The table gives elastic constant C33, lattice parameter a and minimum optical phonon frequency for 7 crystals of space group P6_222, calculated with MACE-MPA-0 in MACE.

```
crystal  C33 (GPa)  a (Å)  min. optical phonon at Γ (cm⁻¹)
CaTeO4          99  7.429                            −37.8
Mg2Co          116  5.131                             18.3
CaSeO4         119  7.290                             40.6
MoPb2          167  5.543                             41.0
Mg2Pd          121  5.461                             43.4
LaAl2C         136  5.357                             58.0
VGa2           253  4.855                             60.6
```

Minimum optical phonon frequency ranges from −37.8 cm⁻¹ for CaTeO4 to 60.6 cm⁻¹ for VGa2. A higher elastic constant C33 tends to go with a higher minimum optical phonon frequency, though not without exceptions. MoPb2 and Mg2Pd go against this tendency. The elastic constant C33 of MoPb2 is 167 GPa and that of Mg2Pd is 121 GPa, but the minimum optical phonon frequency of MoPb2, 41.0 cm⁻¹, is lower than that of Mg2Pd, 43.4 cm⁻¹. Where the phonon table shows a negative frequency, the frequency is imaginary and the structure is not stable in this form.